Crystals that contain oxygen: calculated formation energy and longitudinal speed of sound

This table gathers calculated values of the formation energy and longitudinal speed of sound for 9 crystals that contain oxygen. All of them come from MACE-MPA-0 calculations run in MACE.

| crystal | structure | formation energy (eV/atom) | longitudinal speed of sound (km/s) |
|---|---|---|---|
| Ta2Zn2O7 | Fd-3m | -2.325 | 5.682 |
| Cd4SiSnO8 | P2/m | -1.608 | 5.348 |
| Sc3BiO6 | R32 | -3.058 | 6.299 |
| HfNb3O8 | R-3m | -2.736 | 7.108 |
| Mg2ZrHf2TiO10 | Cm | -3.355 | 6.214 |
| Cd2SeO | P-4m2 | -0.821 | 3.496 |
| Sr2HfRuO6 | P4/mmm | -2.708 | 6.277 |
| ZrHfPb2O6 | P4/mmm | -2.621 | 5.548 |
| ScAlO3 | P4/mbm | -3.195 | 9.321 |

Comparing the columns shows that a lower formation energy mostly accompanies a higher longitudinal speed of sound, even if the pattern has exceptions. One exception is HfNb3O8 compared with Mg2ZrHf2TiO10. Although the longitudinal speed of sound of HfNb3O8 is higher, at 7.108 km/s against 6.214 km/s, its formation energy of -2.736 eV/atom is higher than the -3.355 eV/atom of Mg2ZrHf2TiO10.

These calculations leave open whether all the crystals can be made, since some of them have so far existed only on paper.